The table below lists the mean nearest-neighbour distance, elastic constant C11 and Debye temperature of 6 crystals that contain tellurium, all calculated with PET-OMat-S in UPET.

| crystal | structure | mean nearest-neighbour distance (Å) | C11 (GPa) | elastic Debye temperature (K) |
|---|---|---|---|---|
| Zn7Te5Se2 | R3m | 2.593 | 78.5 | 219.77 |
| ZnAgAuGeTe4 | I-4 | 2.702 | 58.1 | 169.40 |
| LiGaTe2 | I-42d | 2.690 | 39.9 | 189.31 |
| Mg4TeSe3 | P-43m | 2.636 | 53.2 | 225.95 |
| Hg4TeSe3 | P-43m | 2.746 | 51.3 | 148.28 |
| AlInAg2Te4 | I-4 | 2.724 | 51.4 | 170.62 |

Look down the table and a trend appears: crystals whose mean nearest-neighbour distance is larger usually have a Debye temperature that is lower. Not every crystal fits. Mg4TeSe3 has a mean nearest-neighbour distance of 2.636 Å and Zn7Te5Se2 one of 2.593 Å, so the mean nearest-neighbour distance of Mg4TeSe3 is larger. Yet the Debye temperature of Mg4TeSe3 is higher: 225.95 K against 219.77 K. Of all the crystals here, Hg4TeSe3 has the largest mean nearest-neighbour distance (2.746 Å) and Zn7Te5Se2 the smallest (2.593 Å).